Below are the density and band gap of 10 crystals of three elements, obtained from PBE calculations in VASP 6.6.1. The mean atomic mass is independent of the calculations, being determined by the formula.

| crystal | structure | mean atomic mass (u) | density (g/cm³) | band gap (eV) |
|---|---|---|---|---|
| LaTlCl4 | R-3m | 81 | 4.22 | 3.52 |
| Mg3ZnS4 | P-4m2 | 33 | 2.48 | 2.87 |
| RbTlS | P3m1 | 107 | 4.90 | 1.53 |
| Ba3SbP | Pm-3m | 113 | 4.11 | 0.29 |
| GeSn2N2 | I4/mmm | 68 | 5.78 | 0.16 |
| ZrTiGe4 | Amm2 | 72 | 6.81 | 0.00 |
| Zr3AlN4 | P-43m | 45 | 5.21 | 0.00 |
| AlIn3As4 | P-4m2 | 84 | 4.97 | 0.00 |
| Bi3SbO3 | P4mm | 114 | 8.96 | 0.00 |
| Zr2BN3 | P6/mmm | 39 | 4.79 | 0.00 |

Splitting the table into the 3 crystals that contain zirconium and the rest gives a mean band gap of 0.00 eV for the first group and 1.20 eV for the second. The density broadly decreases as the band gap increases across the table. Compared with Zr2BN3, GeSn2N2 has a larger band gap (0.16 eV against 0.00 eV) but a higher density (5.78 g/cm³ against 4.79 g/cm³), contrary to the trend.

PBE usually gives volumes slightly larger than measured, and therefore densities slightly too low.